For this exercise we calculated the maximum atomic spin moment and degree of spin polarisation near the Fermi level of 8 crystals that contain chromium with WC, using SIESTA 5.4.2, and collected the results in the table. We did not relax the structures again, since they had already been relaxed with PBEsol.

```
crystal	structure	max. spin moment of an atom (μB)	degree of spin polarisation (%)
Ta4CrC5	R-3m	1.880	10.36
LaCrAsO	P4/nmm	2.305	35.89
Ti2CrC2N	I4mm	1.498	28.84
Cr2NiS4	C2/m	2.372	42.26
TiCr2MoN4	P2/m	2.373	24.98
CrSb	NiAs type	2.947	26.38
Mg2CrB6	P6/mmm	1.306	51.71
ZrTiCr2N4	P2/m	2.306	67.74
```

The maximum atomic spin moment is largest for CrSb, at 2.947 μB, and smallest for Mg2CrB6, at 1.306 μB. The degree of spin polarisation near the Fermi level does not follow the maximum atomic spin moment in any recognisable way in this set. Compare LaCrAsO and ZrTiCr2N4. The maximum atomic spin moment hardly differs (2.305 μB against 2.306 μB), while the degree of spin polarisation near the Fermi level differs clearly (35.89 % against 67.74 %).